We calculated outward shift of the neighbours and defect formation energy for 12 sulfur vacancies in crystals that contain sulfur with r2SCAN+D3(BJ). The unnamed code was used for all runs. The results are listed below.

| crystal | crystal structure | defect | mean outward shift of neighbours (Å) | defect formation energy (eV) |
|---|---|---|---|---|
| Hf2Te3S | C2/m | S vacancy, cell of 35 atoms | 0.43 | 4.21 |
| GeSeS | P-3m1 | S vacancy, cell of 53 atoms | 0.27 | 1.51 |
| Ti2SeS3 | P3m1 | S vacancy (site 3 of 3), cell of 23 atoms | 0.21 | 3.19 |
| Ta2W2TeS7 | P3m1 | S vacancy (site 5 of 7), cell of 35 atoms | 0.20 | 3.10 |
| Hf2TaSnS8 | P3m1 | S vacancy (site 7 of 8), cell of 47 atoms | 0.00 | 4.57 |
| W3MoTe4S4 | Pm | S vacancy (site 4 of 4), cell of 23 atoms | −0.01 | 3.64 |
| TaMo3S8 | Pmm2 | S vacancy (site 1 of 4), cell of 23 atoms | −0.02 | 3.54 |
| NbReMoS6 | – | S vacancy (next to 2 Mo and 1 Nb), sheet, cell of 26 atoms | −0.02 | 3.08 |
| WMo3S8 | Imm2 | S vacancy (site 3 of 4), cell of 23 atoms | −0.03 | 3.45 |
| WS2 | P6_3/mmc | S vacancy, +2.4% biaxial strain in the (0001) plane, cell of 23 atoms | −0.04 | 2.38 |
| WMoSe2S2 | Pm | S vacancy (site 2 of 4), cell of 23 atoms | −0.05 | 3.64 |
| NbW3S8 | Pmm2 | S vacancy (site 3 of 4), cell of 23 atoms | −0.09 | 3.39 |

The defect formation energy does not follow the outward shift of the neighbours in any clear way in these data. Mean defect formation energy: 2.78 eV for the 3 crystals that contain selenium, 3.48 eV for the rest.

The energies below are for neutral defects, with atoms exchanged with the pure elements.